Below you'll find maximum atomic spin moment, change in volume per atom and maximum gap near the Fermi level of 8 point defects in crystals that contain oxygen, as calculated with PBEsol in the unnamed plane-wave code.

| crystal | crystal structure | defect | max. spin moment of an atom (μB) | change in volume (%) | max. gap near the Fermi level (eV) |
|---|---|---|---|---|---|
| LiLa2FeO6 | R-3 | Ba-doped, cell of 40 atoms | 2.2 | 0.978 | 0.587 |
| Sr2CrClO4 | Pbcm | Se-doped, cell of 32 atoms | 0.6 | −0.150 | 0.440 |
| TiO2 | P6_222 | 16.7% N | 0.6 | 2.407 | 2.105 |
| MgZn6CdO8 | Cm | N-doped, cell of 32 atoms | 0.3 | 0.019 | 0.554 |
| BeO | wurtzite | 6.25% P | 0.3 | 6.665 | 4.059 |
| SiO2 | I-42d | 25% Bi | 0.3 | 7.830 | 3.829 |
| SnSiO4 | I-4 | Ag-doped, cell of 30 atoms | 0.2 | −2.634 | 1.844 |
| ZrHf3O8 | Pmm2 | Bi-doped, cell of 24 atoms | 0.1 | 3.129 | 3.215 |

In general, a larger maximum gap near the Fermi level comes with a larger change in volume per atom in this table. An exception shows up with Ag-doped SnSiO4, whose maximum gap near the Fermi level of 1.844 eV is larger than that of N-doped MgZn6CdO8 (0.554 eV). Its change in volume per atom, −2.634 %, is nonetheless smaller than the 0.019 % of N-doped MgZn6CdO8.